**Computed band gaps: crystals that contain beryllium**

We calculated the band gaps for 7 crystals that contain beryllium and collected the results in the table below. The method was PW91, and the program was GPAW 26.7.0. The structures used here came from an earlier relaxation with PBE. Unlike the other columns, the mean atomic mass needed no calculation. We worked it out from the formula. Band gaps from PW91 usually fall below the measured values. Calculations like these did not tell us whether all of these crystals can actually be made. Some of them exist only on paper.

```json
[
  {"crystal": "ZnBeTeSe", "structure": "R3m", "mean atomic mass (u)": 70.2, "band gap (eV)": 1.4},
  {"crystal": "Zn3Be2Hg3S8", "structure": "P3m1", "mean atomic mass (u)": 67.0, "band gap (eV)": 0.3},
  {"crystal": "Be3CdHgSe5", "structure": "Imm2", "mean atomic mass (u)": 73.5, "band gap (eV)": 1.2},
  {"crystal": "Zn5BeTeS5", "structure": "P3m1", "mean atomic mass (u)": 52.0, "band gap (eV)": 1.0},
  {"crystal": "BeCd2HgSe4", "structure": "Pm", "mean atomic mass (u)": 93.8, "band gap (eV)": 0.4},
  {"crystal": "ZnBeCd2Se4", "structure": "Pm", "mean atomic mass (u)": 76.9, "band gap (eV)": 0.9},
  {"crystal": "Mg3Zn2Be3S8", "structure": "C2/m", "mean atomic mass (u)": 30.4, "band gap (eV)": 1.1}
]
```

The band gap was largest for ZnBeTeSe at 1.4 eV and smallest for Zn3Be2Hg3S8 at 0.3 eV. Sorting the crystals by mean atomic mass did not put the band gap in any clear order. It was also useful to average by group. For the 3 crystals that contain mercury, the mean band gap came to 0.6 eV, compared with 1.1 eV for the remaining crystals.